Calculated band gap, volume per atom and effective electron mass for crystals that contain oxygen

For each of 15 crystals that contain oxygen, the band gap, volume per atom and effective electron mass were calculated with PBEsol, using GPAW, and are entered in the table.

\begin{tabular}{lrrrr}
\hline
crystal & structure & band gap (eV) & volume per atom (Å³) & electron mass (mₑ) \\
\hline
RbAgO & P4/nmm & 0.50 & 24.90 & 0.7 \\
NiO & R-3m & 0.73 & 8.76 & 0.9 \\
HfCd2SnO6 & Cm & 1.49 & 13.53 & 0.3 \\
Mg3ZnS2O2 & Cmmm & 2.16 & 13.74 & 0.3 \\
Mg3ZnS3O & Amm2 & 2.16 & 16.30 & 0.3 \\
Sr3ZrTi2O9 & P-3m1 & 2.20 & 12.54 & 0.6 \\
SiSn3O8 & P3 & 2.35 & 21.36 & 0.5 \\
HfGeO4 & P2\_1/c & 2.51 & 10.96 & 0.4 \\
LuVO4 & I4\_1/amd & 2.87 & 12.66 & 1.1 \\
ZrTi3O8 & Pm & 2.95 & 17.50 & 1.6 \\
SnSiO4 & P6\_3mc & 2.98 & 22.48 & 0.5 \\
CaSnO3 & R-3 & 3.09 & 13.32 & 0.4 \\
BaCaZrHfO6 & Pmmm & 3.35 & 14.09 & 0.5 \\
LuScAl2O6 & P-3m1 & 3.80 & 10.84 & 0.4 \\
LaLuTa2O8 & C2 & 3.89 & 12.64 & 1.4 \\
\hline
\end{tabular}

In this table the band gap and the volume per atom show no clear relation. The largest volume per atom in the table is that of RbAgO (24.90 Å³), the smallest that of NiO (8.76 Å³).